Longitudinal speed of sound and maximum zone-centre phonon frequency without LO shift for a set of crystals that contain phosphorus

Calculated longitudinal speed of sound and maximum zone-centre phonon frequency without LO shift are given for 8 crystals that contain phosphorus, using PBE as implemented in VASP.

| crystal | longitudinal speed of sound (km/s) | max. phonon at Γ, no LO shift (cm⁻¹) |
|---|---|---|
| MgAgP (Pnma) | 4.45 | 301.9 |
| MgGa2P2 (P6_3/mmc) | 5.70 | 309.1 |
| AlInSbP (Pmm2) | 4.60 | 346.8 |
| KBa4P3O (I4/mcm) | 3.58 | 372.5 |
| LiPSe2 (C2/m) | 3.03 | 384.4 |
| MgCdPCl (Pmm2) | 3.92 | 384.6 |
| Al4SbAs2P (Pm) | 5.75 | 389.3 |
| AlIn3SbP3 (Amm2) | 4.63 | 391.5 |

The highest longitudinal speed of sound in the table belongs to Al4SbAs2P (5.75 km/s), the lowest to LiPSe2 (3.03 km/s). We see no systematic dependence of longitudinal speed of sound on maximum zone-centre phonon frequency without LO shift here. A mean longitudinal speed of sound of 4.99 km/s is found for the 3 crystals that contain antimony. The remaining crystals average 4.14 km/s.

As with any such calculation, the results leave open whether all of these crystals can be made. Several exist only on paper.